Calculated lattice parameter a and lattice parameter b of crystals of space group Pmc2_1 that contain nitrogen

For each of 13 crystals of space group Pmc2_1 that contain nitrogen, the table shows the lattice parameter a and lattice parameter b. These figures were computed with PET-MAD-S 1.6, using UPET 0.3.1.

| crystal | a (Å) | b (Å) |
|---|---|---|
| GaInN2 | 3.35 | 5.8463 |
| ZnInNO | 3.48 | 5.8035 |
| GaAlN2 | 3.14 | 5.4435 |
| Ga2PN | 3.50 | 6.0999 |
| GaInAsN | 3.81 | 6.5803 |
| ZnAlNO | 3.14 | 5.5104 |
| In2PN | 3.83 | 6.6552 |
| Al2PN | 3.45 | 6.0782 |
| TaWN2 | 2.85 | 5.8081 |
| InAlN2 | 3.29 | 5.7700 |
| SrTaNO2 | 3.97 | 5.7791 |
| ZnGaNO | 3.21 | 5.5854 |
| WMoN2 | 2.84 | 5.0322 |

SrTaNO2 has the largest lattice parameter a in the table, 3.97 Å. The smallest lattice parameter a belongs to WMoN2, at 2.84 Å. The lattice parameter a mostly follows the lattice parameter b. A larger lattice parameter b usually comes with a larger lattice parameter a. Not every crystal fits. Al2PN has the larger lattice parameter b (6.0782 Å, against 5.7791 Å for SrTaNO2) but the smaller lattice parameter a (3.45 Å, against 3.97 Å). TaWN2 and InAlN2 form a further exception. For TaWN2 the lattice parameter b is 5.8081 Å and for InAlN2 it is 5.7700 Å, so TaWN2 has the larger lattice parameter b. Even so, the lattice parameter a of TaWN2, 2.85 Å, is smaller than that of InAlN2, 3.29 Å. With 5.7700 Å and 5.7791 Å, InAlN2 and SrTaNO2 have almost equal lattice parameters b. Their lattice parameters a, 3.29 Å and 3.97 Å, are clearly apart.